# Distance to the site's neighbours, change in volume per atom and maximum atomic spin moment of point defects in crystals that contain iron

This table holds distance to the site's neighbours, change in volume per atom and maximum atomic spin moment for 6 point defects in crystals that contain iron. The values come from r2SCAN+rVV10 calculations in VASP.

```
crystal    crystal structure                      defect  mean distance to neighbours (Å)  change in volume (%)  max. spin moment of an atom (μB)
FeI2               CdI2 type  In-doped, cell of 24 atoms                            2.920                  2.45                              3.48
FePd                    R-3m                      25% Ag                            2.698                  1.97                              3.17
FeCoNiPt                P2/m                      25% Zn                            2.617                  0.40                              3.12
Fe3Co2Ni7               Pmm2                    14.3% Pt                            2.566                  4.47                              3.18
FeCo5                  P-6m2                      20% Ni                            2.475                 −0.09                              2.77
Fe2TeO6             P4_2/mnm                     8.33% P                            2.184                 10.29                              4.07
```

Where the change in volume per atom is larger, the maximum atomic spin moment is mostly larger as well. One exception: Fe3Co2Ni7 with 14.3% Pt has a larger change in volume per atom than In-doped FeI2 (4.47 % against 2.45 %), while its maximum atomic spin moment is smaller (3.18 μB against 3.48 μB). The maximum atomic spin moment is largest for Fe2TeO6 with 8.33% P (4.07 μB) and smallest for FeCo5 with 20% Ni (2.77 μB). Mean maximum atomic spin moment: 3.02 μB for the 3 crystals that contain cobalt, 3.57 μB for the rest.